The table below lists the density and maximum zone-centre phonon frequency without LO shift of 14 crystals that contain lithium, calculated at the PET-OMat-S level with UPET 0.3.1. The mean atomic mass is not a calculated result but follows directly from the chemical formula.

| crystal | density (g/cm³) | mean atomic mass (u) | max. phonon at Γ, no LO shift (cm⁻¹) |
|---|---|---|---|
| LiAg3Cl4 (P-43m) | 3.79 | 59 | 302 |
| LiCdN (half-Heusler) | 5.65 | 44 | 315 |
| LiGaTe2 (P3m1) | 4.98 | 83 | 319 |
| Li2FeCoAs2 (P-4m2) | 5.31 | 46 | 339 |
| LiGaTeS (Aem2) | 3.85 | 59 | 362 |
| LiPd (CsCl type) | 7.02 | 57 | 366 |
| Li3As (Fm-3m) | 2.77 | 24 | 377 |
| Li3Cu5 (P3m1) | 5.57 | 42 | 402 |
| Ca4LiGaAs4 (Cm) | 3.62 | 54 | 453 |
| LiAlSe2 (R3m) | 3.36 | 48 | 455 |
| LiRhO2 (R-3m) | 6.09 | 35 | 494 |
| LiFeF4 (Cmmm) | 3.37 | 23 | 516 |
| LiPSO (P3m1) | 2.68 | 21 | 531 |
| LiFePd2O4 (C2/m) | 6.25 | 42 | 605 |

The maximum zone-centre phonon frequency without LO shift tends to decrease as the mean atomic mass increases, so that crystals whose mean atomic mass is higher mostly show a lower maximum zone-centre phonon frequency without LO shift. For LiPd and LiCdN the tendency does not hold. With 57 u, the mean atomic mass of LiPd is higher than the 44 u of LiCdN, yet its maximum zone-centre phonon frequency without LO shift, 366 cm⁻¹, is higher than 315 cm⁻¹. The maximum zone-centre phonon frequency without LO shift ranges from 302 cm⁻¹ for LiAg3Cl4 to 605 cm⁻¹ for LiFePd2O4.